The change in volume per atom and distance to the site's neighbours of point defects in crystals that contain nitrogen

Using PET-OMat-S+D3(BJ) in UPET 0.3.1, I worked out the change in volume per atom and distance to the site's neighbours for 12 point defects in crystals that contain nitrogen, and these calculated values make up the table below.

| crystal | crystal structure | defect | change in volume (%) | mean distance to neighbours (Å) |
|---|---|---|---|---|
| Hf3N4 | I-43d | S-doped, cell of 28 atoms | 3.7 | 2.521 |
| Al2PN | Cm | 16.7% Zn | -0.2 | 1.992 |
| ZnGeN2 | R-3m | Li-doped, cell of 28 atoms | -1.0 | 2.238 |
| GaN | wurtzite | 4.17% Re | 0.8 | 2.000 |
| LiCSN | P6_3mc | 25% O | -2.9 | 1.214 |
| LiH2N | P4_2/ncm | 6.25% Mn | 3.5 | 2.278 |
| Sc3InN4 | P2/c | Hg-doped, cell of 32 atoms | 1.0 | 2.405 |
| Ba3SrH6Se12N2 | P-6 | S-doped, cell of 24 atoms | -0.6 | 1.651 |
| Ga2InN3 | P3m1 | As-doped, cell of 24 atoms | 6.0 | 2.375 |
| InAlN2 | P3m1 | 5.56% Si, +1.6% biaxial strain in the (0001) plane | 1.7 | 2.363 |
| SiGeN2O | P2_1 | 8.33% S | 2.1 | 2.230 |
| Si3Ge3N8 | Cc | C-doped, cell of 28 atoms | 1.0 | 1.851 |

- As-doped Ga2InN3 comes out with the largest change in volume per atom in the table, 6.0 %, whilst LiCSN with 25% O has the smallest change in volume per atom, -2.9 %.
- There is a general tendency for the change in volume per atom to be larger where the distance to the site's neighbours is larger.
- Li-doped ZnGeN2 and C-doped Si3Ge3N8 are a case where the tendency fails, since Li-doped ZnGeN2 has the larger distance to the site's neighbours (2.238 Å compared with 1.851 Å) but a change in volume per atom that is smaller (-1.0 % compared with 1.0 %).
- With nearly equal distance to the site's neighbours, 2.238 Å for Li-doped ZnGeN2 and 2.278 Å for LiH2N with 6.25% Mn, the two crystals still have a clearly different change in volume per atom, -1.0 % and 3.5 %.
- For the 3 crystals that contain indium, the average change in volume per atom comes to 2.9 %, against 0.7 % for the remaining crystals.